Computed formation energy and density of states near the Fermi level of crystals that contain silicon

Here we have 14 crystals that contain silicon, and the table gives their formation energy and density of states near the Fermi level as we calculate them with PBEsol in Quantum ESPRESSO. The formula alone fixes the mean atomic mass, so that column needs no calculation.

```
crystal	formation energy (eV/atom)	DOS within 0.2 eV of the Fermi level (states/eV per atom)	mean atomic mass (u)
Si4Ge4PbC (R3m)	0.397	0.232	62.21
NaInSi (P4/nmm)	0.053	0.162	55.30
CoAgSi2 (Pmn2_1)	-0.036	0.396	55.74
Co3SiGe (Cmcm)	-0.252	0.591	55.50
ZrPdSi4 (Amm2)	-0.337	0.513	51.66
Ba2CaSi6 (P-3m1)	-0.413	0.296	53.69
CoPt3Si2Ge2 (P4mm)	-0.445	0.215	105.70
Hf2MoSi6 (I4/mmm)	-0.491	0.364	69.05
Ta2WSi6 (C222)	-0.509	0.288	79.36
Ta2MoSi6 (I4/mmm)	-0.535	0.225	69.60
ZrTaVSi6 (P2)	-0.572	0.269	54.63
CoPd5Si2Ge (Amm2)	-0.593	0.450	79.98
PtIrSi2 (Pmm2)	-0.628	0.376	110.87
TiMoSiC (P6_3mc)	-0.631	0.379	45.98
```

If we scan the formation energy column, Si4Ge4PbC comes out on top and TiMoSiC ends up at the bottom. Mean atomic mass goes up and down with no clear relation to formation energy in these crystals.